This table holds calculated values of the surface energy, mean nearest-neighbour distance and work function for 13 films that contain cobalt. The calculations were done in VASP at the PBEsol level.

| crystal | crystal structure | film | surface energy (J/m²) | mean nearest-neighbour distance (Å) | work function (eV) |
|---|---|---|---|---|---|
| FeCo(010) | Cmme | 7.9 Å | 2.66 | 2.38 | 5.0 |
| TaCo3(111) | Cu3Au type | 8.3 Å | 3.09 | 2.47 | 5.0 |
| VCoSi(100) | Pnma | 8.9 Å | 3.46 | 2.31 | 4.9 |
| CoSbS(001) | Pbca | 11.5 Å | 0.88 | 2.25 | 4.6 |
| Al6CoCu2Ag(11-20) | P3m1 | 6.2 Å | 1.39 | 2.43 | 4.6 |
| CoAg(11-20) | WC type | 4.0 Å | 1.47 | 2.43 | 4.5 |
| Co6Pd(100) | C2/m | 7.8 Å | 2.95 | 2.36 | 4.5 |
| HfCoNiSi2(100) | I-4m2 | 3.7 Å | 2.38 | 2.24 | 4.5 |
| NbCoSn(110) | half-Heusler | 4.2 Å | 2.14 | 2.38 | 4.4 |
| CoNiSiGe(010) | Pmc2_1 | 17.5 Å | 2.22 | 2.27 | 4.4 |
| InCo2Sb(100) | C2/m | 6.0 Å | 1.43 | 2.49 | 4.3 |
| Fe4Co(100) | C2/m | 5.7 Å | 3.07 | 2.37 | 4.2 |
| TiCo2MoSi2(010) | Pmc2_1 | 13.8 Å | 3.15 | 2.34 | 4.0 |

Among these crystals, InCo2Sb(100) has the largest mean nearest-neighbour distance, at 2.49 Å, and HfCoNiSi2(100) the smallest mean nearest-neighbour distance, at 2.24 Å. The mean nearest-neighbour distance does not follow the surface energy in any clear way across this table.